# On the minimum direct gaps of crystals that contain sodium

For 8 crystals that contain sodium, the minimum direct gaps were calculated in FLEUR with LDA, and the table collects the results. The structures had been relaxed beforehand with r2SCAN. The mean atomic mass was derived from the formula rather than computed.

\begin{tabular}{lrrr}
\hline
crystal & structure & minimum direct gap (eV) & mean atomic mass (u) \\
\hline
BaNa2SiTe4 & I-42m & 1.0 & 90.2 \\
NaSbO3 & Cmcm & 1.1 & 38.5 \\
NaSbO3 & Pnma & 1.6 & 38.5 \\
Na3SbS4 & I-43m & 1.8 & 39.9 \\
Na2NbVO6 & Fm-3m & 0.5 & 28.6 \\
NaH & rock salt & 4.4 & 12.0 \\
Na2YAgBr6 & Fm-3m & 2.8 & 72.2 \\
Cs2NaSbCl6 & Fm-3m & 3.1 & 62.3 \\
\hline
\end{tabular}

The minimum direct gap ranged from 0.5 eV for Na2NbVO6 to 4.4 eV for NaH. The values showed no evident connection between minimum direct gap and mean atomic mass. For the crystals that contain oxygen, 3 in all, the mean minimum direct gap came to 1.1 eV. The others averaged 2.6 eV.